Crystals of space group P-43m that contain selenium: band gaps

This table summarises the band gaps of 7 crystals of space group P-43m that contain selenium. The values are not measured but were calculated with r2SCAN in VASP. These calculations start from structures that had already been relaxed with PBE. It should be kept in mind that the mean atomic mass is determined by the formula, not by the calculations.

| crystal | band gap (eV) | mean atomic mass (u) |
|---|---|---|
| CdHg3Se4 | 0.0 | 128.76 |
| Y4Sb2Se3 | 0.2 | 92.90 |
| Y4P2Se3 | 0.5 | 72.72 |
| Cd4Se3S | 1.1 | 89.83 |
| ZnCd3Se4 | 1.1 | 89.81 |
| Zn3CdSe4 | 1.4 | 78.05 |
| TaNbTl6Se8 | 2.4 | 133.24 |

Of the crystals listed, TaNbTl6Se8 has the largest band gap, at 2.4 eV, and CdHg3Se4 the smallest band gap, at 0.0 eV. Within this set of crystals, the mean atomic mass does not appear to depend on the band gap in any systematic way.